Below are 6 crystals of three elements. Their mean nearest-neighbour distance, degree of spin polarisation near the Fermi level and net spin moment per atom were calculated with PBE. The program was VASP.

```
crystal,mean nearest-neighbour distance (Å),degree of spin polarisation (%),net moment per atom (μB)
CoCu3Au2 (P2/m),2.610,52.24,0.27
MgCo4Ge (P-6m2),2.404,59.63,0.65
CoCuPt (P6_3/mmc),2.484,73.56,0.71
MnNiSb (half-Heusler),2.559,94.41,1.33
FeCo2Pd2 (I4/mmm),2.506,67.74,1.39
Fe6SnAs (P-6m2),2.544,11.26,1.79
```

In this table the degree of spin polarisation near the Fermi level and the mean nearest-neighbour distance show no clear relation. CoCu3Au2 has the largest mean nearest-neighbour distance, with 2.610 Å. MgCo4Ge has the smallest, with 2.404 Å.